### Ionisation energy, electron affinity and minimum direct gap of sheets that contain tungsten

Listed below are 7 sheets that contain tungsten together with their ionisation energy, electron affinity and minimum direct gap. All values were calculated with PBE using CP2K. The calculations were done on structures that had previously been relaxed with rev-vdW-DF2.

| crystal | form | ionisation energy (eV) | electron affinity (eV) | minimum direct gap (eV) |
|---|---|---|---|---|
| WO2F2 | 2 layers | 8.826 | 6.80 | 3.007 |
| WBr2O2 | single layer | 6.776 | 6.06 | 0.836 |
| WO2 | single layer | 6.512 | 5.10 | 1.950 |
| WS2 | 2 layers | 5.330 | 3.89 | 1.859 |
| WSe2 | 4 layers | 4.828 | 3.64 | 1.569 |
| WMoTe4 | single layer | 4.681 | 3.57 | 1.112 |
| WTe2 | 4 layers | 3.915 | 2.89 | 1.025 |

The sequence of crystals by electron affinity is reproduced exactly in their sequence by ionisation energy. Of all crystals in the table, WTe2 has the lowest ionisation energy (3.915 eV) and WO2F2 the highest (8.826 eV).